## Mean nearest-neighbour distance and bulk modulus for a set of crystals of three elements

I run r2SCAN calculations in VASP 6.6.1 for 11 crystals of three elements, and the table shows the resulting mean nearest-neighbour distance and bulk modulus. I include the mean atomic mass for comparison, but it comes straight from the formula, not from the calculations.

```
crystal   structure  mean nearest-neighbour distance (Å)  bulk modulus (GPa)  mean atomic mass (u)
Pb4Te3Se      Pm-3m                               3.2283               45.60                   161
InAu2Sn       P-6m2                               2.8330               87.72                   157
MgCd2Te3     P6_3mc                               2.8201               39.56                   105
AlIn2Sb3      I-4m2                               2.7627               49.30                   104
CdSnAs2       P-4m2                               2.6392               55.67                    95
Sr3SbN        Pm-3m                               2.8125               50.17                    80
Zr3TaC4       Pm-3m                               2.3211              257.06                    63
GaIn5N6        P31m                               2.0729              147.62                    61
Co3PtSi4         R3                               2.3401              236.52                    61
TiNbSi2      P4/mmm                               2.5582              136.52                    49
Ga3AlN4          Cm                               1.9187              201.04                    37
```

Zr3TaC4 has the highest bulk modulus in the table, 257.06 GPa, and MgCd2Te3 the lowest, 39.56 GPa. The mean nearest-neighbour distance and the bulk modulus mostly run against each other. A larger mean nearest-neighbour distance usually comes with a lower bulk modulus. Compare InAu2Sn with AlIn2Sb3. The mean nearest-neighbour distance is 2.8330 Å for InAu2Sn and 2.7627 Å for AlIn2Sb3. The bulk modulus is 87.72 GPa and 49.30 GPa. So InAu2Sn has the larger mean nearest-neighbour distance and yet the higher bulk modulus. I find the same kind of exception when I compare Zr3TaC4 with Ga3AlN4. With 2.3211 Å against 1.9187 Å, Zr3TaC4 has the larger mean nearest-neighbour distance, and still its bulk modulus is higher: 257.06 GPa, where Ga3AlN4 gives 201.04 GPa.